I calculated the bulk modulus and density of 10 crystals that contain tantalum with SevenNet-0, running SevenNet 0.13.0, and set out the values in the table below. The column of mean atomic masses stands apart from the others: its values follow from the composition alone.

<table>
<tr><th>crystal</th><th>bulk modulus (GPa)</th><th>mean atomic mass (u)</th><th>density (g/cm³)</th></tr>
<tr><td>TaNbMo4 (F-43m)</td><td>203</td><td>109.61</td><td>10.49</td></tr>
<tr><td>Na4Ta3NbO12 (Im-3m)</td><td>190</td><td>45.99</td><td>6.02</td></tr>
<tr><td>Ta3Cu2 (I4/mmm)</td><td>201</td><td>133.99</td><td>13.93</td></tr>
<tr><td>Ta2NbVO8 (Cmm2)</td><td>193</td><td>52.81</td><td>7.27</td></tr>
<tr><td>K2TaNbO6 (P4/mmm)</td><td>176</td><td>44.80</td><td>5.62</td></tr>
<tr><td>TaC (P6_3/mmc)</td><td>238</td><td>96.48</td><td>12.17</td></tr>
<tr><td>RbTa2O5 (Cmmm)</td><td>164</td><td>65.92</td><td>8.33</td></tr>
<tr><td>TaSnC2 (P3m1)</td><td>160</td><td>80.92</td><td>8.81</td></tr>
<tr><td>TaAl12 (Im-3)</td><td>86</td><td>38.83</td><td>3.82</td></tr>
<tr><td>TaNbN2 (Pc)</td><td>324</td><td>75.47</td><td>11.36</td></tr>
</table>

The bulk modulus ranges from 86 GPa for TaAl12 to 324 GPa for TaNbN2. On the whole, crystals with a higher bulk modulus also have a higher density, although the rule is not without exceptions. Consider Na4Ta3NbO12 and TaSnC2. The bulk modulus is 190 GPa for Na4Ta3NbO12 and 160 GPa for TaSnC2, so Na4Ta3NbO12 has the higher bulk modulus. Its density, however, is lower: 6.02 g/cm³, as against 8.81 g/cm³.